For 14 point defects in crystals that contain silicon, the defect formation energy, maximum shift of a host atom and outward shift of the neighbours given here come from PET-MAD-S 1.6 calculations run in UPET.

| crystal | crystal structure | defect | defect formation energy (eV) | max. shift of a host atom (Å) | mean outward shift of neighbours (Å) |
|---|---|---|---|---|---|
| CoSi2 | fluorite | Si vacancy, cell of 23 atoms | 2.5 | 0.021 | −0.01 |
| Si2Ge2SnC | P3m1 | Si-on-Ge antisite (next to 4 Si), cell of 24 atoms | 0.0 | 0.033 | −0.03 |
| ZrTiSi2 | Pmc2_1 | Ti-on-Zr antisite, cell of 32 atoms | 0.4 | 0.073 | −0.05 |
| Ta3NbSi4C8 | P3m1 | Nb-on-Si antisite (site 2 of 4), cell of 48 atoms | 0.8 | 0.181 | 0.15 |
| Nb3Si | Pm-3n | Nb vacancy, cell of 31 atoms | 1.8 | 0.183 | 0.01 |
| Ti3MoSi4 | Pmmm | Mo-on-Ti antisite (site 3 of 3), −1.5% biaxial strain in the (010) plane, cell of 32 atoms | 1.2 | 0.195 | −0.03 |
| Si4GeC3 | P-4m2 | Si vacancy (next to 4 C), cell of 31 atoms | 4.8 | 0.230 | 0.22 |
| Si3Ge2C | P3m1 | Ge vacancy (site 1 of 2), cell of 23 atoms | 2.4 | 0.371 | −0.33 |
| TiPd2PtSi4 | Pm | Si-on-Pt antisite, cell of 32 atoms | 2.1 | 0.385 | 0.00 |
| Si2GeSnC2 | P3m1 | Sn vacancy, cell of 23 atoms | 4.7 | 0.406 | 0.07 |
| Si3GeSnC3 | Pmm2 | Sn vacancy, cell of 31 atoms | −0.2 | 0.423 | 0.16 |
| SiGe | Imm2 | Ge vacancy, −1% biaxial strain in the (001) plane, cell of 31 atoms | 3.6 | 0.440 | −0.24 |
| Pt2Si | P-62m | Pt vacancy (11-fold site), cell of 26 atoms | 0.3 | 0.449 | 0.03 |
| Si7Ge6C | Cm | Ge vacancy (site 2 of 6), cell of 27 atoms | 2.8 | 2.053 | −0.58 |

Sorting by maximum shift of a host atom does not bring the defect formation energies into any clear order. Among these crystals, the largest maximum shift of a host atom belongs to the Ge vacancy in Si7Ge6C and the smallest maximum shift of a host atom to the Si vacancy in CoSi2. All defects are in the neutral state. Their energies refer to exchange of atoms with the pure elements.